Below are lattice parameter a and band gap of 9 crystals of space group P1. The values come from HSE06 calculations run in VASP 6.6.1. The mass column is derived from the formula alone.

| crystal | mean atomic mass (u) | a (Å) | band gap (eV) |
|---|---|---|---|
| SiO2 | 20.03 | 4.9250 | 7.6 |
| GeO2 | 34.88 | 5.1846 | 5.7 |
| SnO2 | 50.24 | 5.8114 | 4.1 |
| Al2TeSe2 | 67.90 | 6.9056 | 2.9 |
| BeAg2SiS4 | 47.63 | 6.2623 | 2.9 |
| ZnCu2GeS4 | 49.17 | 6.5133 | 1.6 |
| Al3Ga5P4N4 | 38.09 | 6.0296 | 1.2 |
| Hf3TiSe8 | 101.26 | 6.2868 | 1.1 |
| Al2CuAgTe4 | 91.97 | 7.5535 | 0.8 |

Al2CuAgTe4 has the largest lattice parameter a, 7.5535 Å. SiO2 has the smallest, 4.9250 Å. Crystals with a larger lattice parameter a mostly have a higher mean atomic mass as well. Al2TeSe2 and Hf3TiSe8 go against this tendency. Al2TeSe2 has the larger lattice parameter a (6.9056 Å against 6.2868 Å), yet its mean atomic mass is lower: 67.90 u against 101.26 u. Comparing BeAg2SiS4 with SnO2 gives a further exception. With 6.2623 Å, the lattice parameter a of BeAg2SiS4 is larger than the 5.8114 Å of SnO2, but the mean atomic mass of BeAg2SiS4 is lower: 47.63 u versus 50.24 u. BeAg2SiS4 (6.2623 Å) and Hf3TiSe8 (6.2868 Å) are close in lattice parameter a, yet their mean atomic mass is 47.63 u and 101.26 u. The 3 crystals that contain oxygen have a mean lattice parameter a of 5.3070 Å. The others average 6.5918 Å.